The ionisation energy and band gap of 6 films that contain copper are given in the table. All of them were obtained from calculations with MS2 in VASP 6.6.1. Before these calculations, the structures were relaxed with PBEsol, which is a different method from the one used for the values here.

| crystal | crystal structure | film | ionisation energy (eV) | band gap (eV) |
|---|---|---|---|---|
| ScInCu2O4(010) | C2/m | 8.1 Å | 4.2 | 0.761 |
| InCuSe2(110) | I-42d | 4.1 Å | 5.4 | 1.473 |
| Cu5I2Cl3(110) | – | 9 Å, I at the surface | 4.7 | 0.984 |
| Cu5Cl3F2(110) | – | 9 Å, F at the surface | 4.7 | 0.743 |
| CuCl(110) | – | 9 Å, Cl at the surface | 5.2 | 1.283 |
| Cu5Br2Cl3(110) | – | 9 Å, Br at the surface | 5.2 | 1.248 |

The band gap ranges from 0.743 eV for Cu5Cl3F2(110) up to 1.473 eV for InCuSe2(110). There is a tendency for a larger band gap to go with a higher ionisation energy. It is a tendency, not a strict rule. Compare ScInCu2O4(010) with Cu5Cl3F2(110): the band gap is 0.761 eV for ScInCu2O4(010) and 0.743 eV for Cu5Cl3F2(110), so ScInCu2O4(010) has the larger band gap. Even so, its ionisation energy of 4.2 eV is lower than the 4.7 eV of Cu5Cl3F2(110).